# Computed Young's modulus, volume per atom and bulk modulus for crystals that contain tin

Each of the 7 crystals that contain tin below appears with its Young's modulus, volume per atom and bulk modulus. The values come from calculations with PET-OMAD-S+D3(BJ) in UPET.

| crystal | structure | Young's modulus (GPa) | volume per atom (Å³) | bulk modulus (GPa) |
|---|---|---|---|---|
| HfSnCl8 | P-1 | 20.02 | 25.338 | 13.6 |
| Sn3N4 | I-43d | 68.46 | 14.274 | 77.8 |
| Ge3Sn3N8 | P-6 | 141.33 | 13.686 | 98.4 |
| SiSnC2 | P6_3mc | 252.46 | 12.823 | 169.2 |
| SiSnC2 | P3m1 | 267.65 | 12.831 | 170.6 |
| GeSn3O8 | R-3 | 289.05 | 10.344 | 220.0 |
| SnC7 | P-43m | 483.13 | 7.856 | 285.0 |

Ranked by bulk modulus, the crystals fall into precisely the order they take when ranked by Young's modulus. HfSnCl8 has the lowest Young's modulus of the set and SnC7 the highest, with 20.02 GPa and 483.13 GPa.